The table below lists mean nearest-neighbour distance, Young's modulus and longitudinal speed of sound for 15 crystals of three elements, calculated with PET-OMAD-S in UPET.

| crystal | structure | mean nearest-neighbour distance (Å) | Young's modulus (GPa) | longitudinal speed of sound (km/s) |
|---|---|---|---|---|
| CsRbI2 | P4/mmm | 3.74 | 12 | 2.066 |
| BaLiBi | P6_3/mmc | 3.13 | 49 | 2.996 |
| In2IBr | Cm | 3.09 | 23 | 2.377 |
| La2YSe3 | Immm | 2.92 | 53 | 3.807 |
| In2Ag3Au3 | P-6m2 | 2.91 | 68 | 3.284 |
| Sc4SbAs3 | Pm-3m | 2.76 | 112 | 5.172 |
| Hf2SiGe | Pmmm | 2.71 | 109 | 4.064 |
| Zn3HgTe4 | P-43m | 2.66 | 52 | 3.408 |
| Ti2TaRu3 | P4/mmm | 2.66 | 236 | 5.546 |
| NbMoSi4 | Cmme | 2.62 | 314 | 7.639 |
| HfWSi | Pnma | 2.57 | 294 | 5.130 |
| CdHgS2 | P6_3mc | 2.53 | 42 | 3.574 |
| Zr3AlN | Cmcm | 2.37 | 189 | 6.063 |
| TaNbB2 | Amm2 | 2.14 | 441 | 6.694 |
| InBN2 | I-42d | 1.75 | 306 | 7.564 |

Longitudinal speed of sound is highest for NbMoSi4 (7.639 km/s) and lowest for CsRbI2 (2.066 km/s). In most pairs of crystals, the one with the higher longitudinal speed of sound also has the higher Young's modulus. The tendency does not hold for CdHgS2 and In2Ag3Au3. With longitudinal speed of sound values of 3.574 km/s and 3.284 km/s, the Young's modulus of CdHgS2 is lower: 42 GPa against 68 GPa. For Sc4SbAs3 and HfWSi, longitudinal speed of sound is nearly equal at 5.172 km/s and 5.130 km/s, while Young's modulus differs clearly, 112 GPa against 294 GPa.